# Density of states near the Fermi level and work function of films that contain palladium

The density of states near the Fermi level and work function given below were computed for 6 films that contain palladium at the r2SCAN level, with the unnamed code used for all runs. Geometries were taken from a previous relaxation with PBE.

| crystal | crystal structure | film | DOS within 0.2 eV of the Fermi level (states/eV per atom) | work function (eV) |
|---|---|---|---|---|
| NiPdSi(10-10) | P-62m | 10.6 Å | 0.311 | 4.7 |
| PdTe2(10-10) | CdI2 type | 17.7 Å | 0.376 | 4.9 |
| NiPdGe2(100) | Pmn2_1 | 7.1 Å | 0.458 | 4.6 |
| Ti3CoPd2Ge3(110) | Amm2 | 7.1 Å | 0.618 | 4.2 |
| FeCoPd2(110) | Pmmm | 6.6 Å | 0.645 | 4.7 |
| Sr4PdPb(100) | Pmn2_1 | 5.3 Å | 0.796 | 2.2 |

Work function and density of states near the Fermi level run roughly against each other: the crystals with a larger work function mostly have a lower density of states near the Fermi level. Exceptions exist, such as FeCoPd2(110) compared with NiPdGe2(100). The work function of FeCoPd2(110) (4.7 eV) is larger than that of NiPdGe2(100) (4.6 eV), but its density of states near the Fermi level (0.645 states/eV per atom) is higher than 0.458 states/eV per atom.